Calculated values of gap between filled and empty levels and substitution energy for lutetium-doped crystals

The following table gives the gap between filled and empty levels and substitution energy for 6 lutetium-doped crystals. These values come from PBEsol calculations carried out in the unnamed plane-wave code.

| crystal | crystal structure | defect | gap between filled and empty levels (eV) | substitution energy (eV) |
|---|---|---|---|---|
| ScSbO4 | I-4 | Lu-doped, cell of 48 atoms | 3.60 | 0.085 |
| Y2O3 | C2/m | Lu-doped, cell of 30 atoms | 3.99 | 0.166 |
| BaTiO3 | R3m | Lu-doped, cell of 45 atoms | 0.00 | 0.210 |
| SrSc2O4 | Cmcm | Lu-doped, cell of 42 atoms | 2.70 | 0.239 |
| CaMgZn4As4 | P2/m | Lu-doped, cell of 40 atoms | 0.00 | 0.614 |
| SrTiO3 | cubic perovskite | Lu-doped, cell of 40 atoms | 0.00 | 2.871 |

Crystals with a larger gap between filled and empty levels tend to have a lower substitution energy. Lu-doped Y2O3 departs from this trend. Its gap between filled and empty levels is larger than that of Lu-doped ScSbO4 (3.99 eV against 3.60 eV), yet its substitution energy is higher (0.166 eV against 0.085 eV).

The defects carry no charge, and their energies assume exchange of atoms with the pure elements.